Titanium vacancies and their calculated maximum shift of a host atom, outward shift of the neighbours and defect formation energy

This table contains the maximum shift of a host atom, outward shift of the neighbours and defect formation energy of 14 titanium vacancies. All values were obtained from calculations with r2SCAN in the unnamed plane-wave code.

| crystal | crystal structure | defect | max. shift of a host atom (Å) | mean outward shift of neighbours (Å) | defect formation energy (eV) |
|---|---|---|---|---|---|
| Ti3Ga | P6_3/mmc | Ti vacancy, cell of 23 atoms | 0.172 | -0.037 | 2.021 |
| Ti | P6/mmm | Ti vacancy (14-fold site), cell of 35 atoms | 0.011 | 0.008 | 3.650 |
| Ti2N | P4_2/mnm | Ti vacancy, cell of 23 atoms | 0.112 | 0.029 | 1.670 |
| Ti7TaC4 | R3m | Ti vacancy (site 3 of 3), cell of 23 atoms | 0.082 | 0.053 | 4.620 |
| HfTi4N5 | R-3m | Ti vacancy (site 1 of 2), cell of 39 atoms | 0.093 | 0.083 | 3.498 |
| Sr2HfTiO6 | I4/m | Ti vacancy, cell of 39 atoms | 0.139 | 0.084 | 17.223 |
| ZrTi4N5 | C2/m | Ti vacancy (site 1 of 2), cell of 29 atoms | 0.149 | 0.089 | 2.751 |
| ZrHfTi2N4 | I-4m2 | Ti vacancy (site 2 of 2), cell of 31 atoms | 0.104 | 0.102 | 2.426 |
| Ti2SiGeO8 | Immm | Ti vacancy, cell of 35 atoms | 0.274 | 0.105 | 15.123 |
| Sr2TiO4 | Immm | Ti vacancy, −0.75% biaxial strain in the (100) plane, cell of 34 atoms | 0.199 | 0.114 | 15.849 |
| Ba2TiPbO6 | P4mm | Ti vacancy, cell of 39 atoms | 0.175 | 0.127 | 16.113 |
| Ti3NbO8 | Cmmm | Ti vacancy (site 2 of 2), cell of 23 atoms | 0.183 | 0.138 | 10.115 |
| HfTi2WO8 | Cmm2 | Ti vacancy (site 2 of 2), cell of 23 atoms | 0.263 | 0.170 | 4.059 |
| NaTiO2 | R3m | Ti vacancy, cell of 27 atoms | 0.491 | 0.178 | 0.961 |

Among these crystals, the defect formation energy is highest for the Ti vacancy in Sr2HfTiO6 (17.223 eV) and lowest for the Ti vacancy in NaTiO2 (0.961 eV). For the crystals considered here, the defect formation energy and the outward shift of the neighbours vary largely independently of each other. A mean defect formation energy of 11.349 eV is found for the 7 crystals that contain oxygen, compared with 2.948 eV for the rest of the table. The defect energies refer to neutral defects, with atoms exchanged with the pure elements.